## Mean nearest-neighbour distance, density and Debye temperature for a set of crystals that contain arsenic

UPET was used to compute the mean nearest-neighbour distance, density and Debye temperature of 9 crystals that contain arsenic with PET-OMAD-S. The table collects the results.

| crystal | structure | mean nearest-neighbour distance (Å) | density (g/cm³) | elastic Debye temperature (K) |
|---|---|---|---|---|
| Al3AsPN | Imm2 | 2.18 | 3.3 | 493.96 |
| Al2GaAs2N | I-4m2 | 2.21 | 4.5 | 405.72 |
| B3AsN2 | I-4m2 | 1.69 | 4.6 | 1098.50 |
| Ga6SbAs2P3 | C2 | 2.41 | 4.9 | 335.15 |
| Sr3Zn6Sb2As4 | C2/m | 2.65 | 5.7 | 253.92 |
| AlGaBiAs | P3m1 | 2.56 | 5.8 | 218.75 |
| AlInBiAs | R3m | 2.58 | 5.9 | 201.48 |
| In5Bi2AsP2 | Cm | 2.63 | 6.2 | 191.50 |
| TaAs2 | C2/m | 2.60 | 10.3 | 361.73 |

There is a clear trend. A larger mean nearest-neighbour distance tends to come with a lower Debye temperature. A few crystals may break it. Not every crystal fits. Sr3Zn6Sb2As4 has a larger mean nearest-neighbour distance than AlInBiAs, 2.65 Å against 2.58 Å. Yet its Debye temperature is higher, 253.92 K against 201.48 K. TaAs2 breaks the pattern too when set beside AlGaBiAs. It has the larger mean nearest-neighbour distance of the two, 2.60 Å against 2.56 Å. Its Debye temperature of 361.73 K is still higher than the 218.75 K found for AlGaBiAs. The 3 crystals that contain nitrogen have a mean Debye temperature of 666.06 K. The others average 260.42 K. The Debye temperature ranges from 191.50 K for In5Bi2AsP2 up to 1098.50 K for B3AsN2.